## Density of states near the Fermi level and volume per atom of crystals that contain tantalum

The density of states near the Fermi level and volume per atom shown below for 12 crystals that contain tantalum were calculated with rev-vdW-DF2, with every run done in VASP.

```
crystal     structure  DOS within 0.2 eV of the Fermi level (states/eV per atom)  volume per atom (Å³)
TaNbTe4         P-6m2                                                        1.0                26.878
TaWTe2S2           Cm                                                        0.7                21.891
TiTaTe2Se2       P3m1                                                        0.7                24.750
LiTaAuI6           R3                                                        0.6                33.316
Ta2WSe4S2        P3m1                                                        0.6                21.250
HfTaSe2S2       P-6m2                                                        0.6                21.913
TaMoSe4            Pm                                                        0.6                21.021
TaSiSnC           R3m                                                        0.5                16.267
TaPtTe2S2        P2/m                                                        0.5                23.120
TaCuRhRu         P4mm                                                        0.4                14.265
TaSiC2           Pmm2                                                        0.4                11.614
TaSi4SnC4         R3m                                                        0.3                12.790
```

LiTaAuI6 has the largest volume per atom in the set, at 33.316 Å³, while the smallest volume per atom belongs to TaSiC2, at 11.614 Å³. There is a general trend for the volume per atom and the density of states near the Fermi level to rise together, although it does not hold for every crystal. LiTaAuI6 goes against the trend when set beside TaWTe2S2. Its volume per atom is larger, 33.316 Å³ against 21.891 Å³, while its density of states near the Fermi level is lower, 0.6 states/eV per atom against 0.7 states/eV per atom. The same kind of exception appears for TaPtTe2S2 and Ta2WSe4S2. With 23.120 Å³, TaPtTe2S2 has a larger volume per atom than Ta2WSe4S2, which has 21.250 Å³. Even so, the density of states near the Fermi level of TaPtTe2S2 (0.5 states/eV per atom) is lower than that of Ta2WSe4S2 (0.6 states/eV per atom). For the other crystals the mean volume per atom is 23.156 Å³, whereas the 3 crystals that contain silicon average 13.557 Å³.